This table contains calculated values of distance to the site's neighbours, maximum atomic spin moment and maximum gap near the Fermi level for 7 point defects in crystals that contain tungsten. The calculations used r2SCAN and were carried out in the unnamed plane-wave code.

```json
[
  {"crystal": "CaWO4", "crystal structure": "I4_1/a", "defect": "12.5% Bi", "mean distance to neighbours (Å)": 2.45, "max. spin moment of an atom (μB)": 0.18, "max. gap near the Fermi level (eV)": 3.89},
  {"crystal": "BaCaW2O8", "crystal structure": "I-4", "defect": "Y-doped, cell of 48 atoms", "mean distance to neighbours (Å)": 2.43, "max. spin moment of an atom (μB)": 0.15, "max. gap near the Fermi level (eV)": 3.95},
  {"crystal": "Cu2WP2Cl2", "crystal structure": "–", "defect": "Nb-doped, sheet, cell of 28 atoms", "mean distance to neighbours (Å)": 2.34, "max. spin moment of an atom (μB)": 0.17, "max. gap near the Fermi level (eV)": 0.49},
  {"crystal": "SrWO4", "crystal structure": "I4_1/a", "defect": "P-doped, cell of 24 atoms", "mean distance to neighbours (Å)": 2.25, "max. spin moment of an atom (μB)": 0.33, "max. gap near the Fermi level (eV)": 1.59},
  {"crystal": "MgWO4", "crystal structure": "P2/c", "defect": "Cu-doped, cell of 24 atoms", "mean distance to neighbours (Å)": 2.08, "max. spin moment of an atom (μB)": 0.72, "max. gap near the Fermi level (eV)": 1.60},
  {"crystal": "WO3", "crystal structure": "P6/mmm", "defect": "11.1% Cu", "mean distance to neighbours (Å)": 1.91, "max. spin moment of an atom (μB)": 1.13, "max. gap near the Fermi level (eV)": 0.39},
  {"crystal": "GaCuW2O8", "crystal structure": "P2", "defect": "12.5% N", "mean distance to neighbours (Å)": 1.91, "max. spin moment of an atom (μB)": 0.65, "max. gap near the Fermi level (eV)": 1.02}
]
```

In general, where the distance to the site's neighbours is larger, the maximum atomic spin moment is smaller. CaWO4 with 12.5% Bi and Y-doped BaCaW2O8 deviate from this tendency. CaWO4 with 12.5% Bi has the larger distance to the site's neighbours of the two (2.45 Å against 2.43 Å), yet its maximum atomic spin moment is larger than that of Y-doped BaCaW2O8 (0.18 μB against 0.15 μB).